**Computed band gap, effective hole mass and volume per atom for crystals that contain selenium**

This brief records the band gap, effective hole mass and volume per atom calculated for 10 crystals that contain selenium. All values came from PBE+D3(BJ) calculations run in GPAW.

| crystal | band gap (eV) | hole mass (mₑ) | volume per atom (Å³) |
|---|---|---|---|
| NbSeSBr2 (P-1) | 1.225 | 2.1 | 24.69 |
| SiSeS (Pbam) | 1.919 | 1.2 | 25.44 |
| CeSeO (half-Heusler) | 0.939 | 1.2 | 20.53 |
| MoTeSe (R3m) | 0.555 | 1.1 | 21.64 |
| Mo5Te3Se7 (Cm) | 0.658 | 1.1 | 21.03 |
| SeS (P2) | 0.829 | 0.5 | 23.69 |
| Zr3Se2S4 (P-1) | 0.391 | 0.5 | 22.63 |
| Al3Se2S (Cm) | 1.210 | 0.5 | 23.61 |
| Hf2Sn3Se5S5 (P3m1) | 0.457 | 0.3 | 23.67 |
| Bi2TeSeS (Pm) | 0.370 | 0.2 | 28.90 |

The effective hole mass mostly rose with the band gap across the table. Al3Se2S (band gap 1.210 eV, effective hole mass 0.5 mₑ) and MoTeSe (band gap 0.555 eV, effective hole mass 1.1 mₑ) did not fit: the crystal with the larger band gap had the smaller effective hole mass.

These calculations did not show whether all of these crystals can be made, and some exist only on paper.